We used ABINIT with PBE to calculate the formation energy and minimum direct gap of 9 crystals that contain nitrogen. The table shows what came out.

```
crystal    structure  formation energy (eV/atom)  minimum direct gap (eV)
ScGaIn2N4         Cm                      −0.443                    0.909
YAl2In3N6         Cm                      −0.552                    1.004
Al4GaInN6       P3m1                      −0.929                    1.346
Ga2InB3N6       P3m1                      −0.170                    0.718
AlGa4InN6       P3m1                      −0.474                    0.995
AlBN2            R3m                      −0.929                    3.988
AlN          WC type                      −0.592                    1.589
Hf3Si3N8          R3                      −1.131                    2.795
MgSiN2          R-3m                      −0.901                    5.004
```

In general, the formation energy goes down as the minimum direct gap goes up, although not in every case. MgSiN2 and Hf3Si3N8 depart from this pattern. The minimum direct gap is larger for MgSiN2 (5.004 eV) than for Hf3Si3N8 (2.795 eV), yet the formation energy of MgSiN2, at −0.901 eV/atom, is higher than the −1.131 eV/atom found for Hf3Si3N8. The formation energy ranges from −1.131 eV/atom for Hf3Si3N8 up to −0.170 eV/atom for Ga2InB3N6.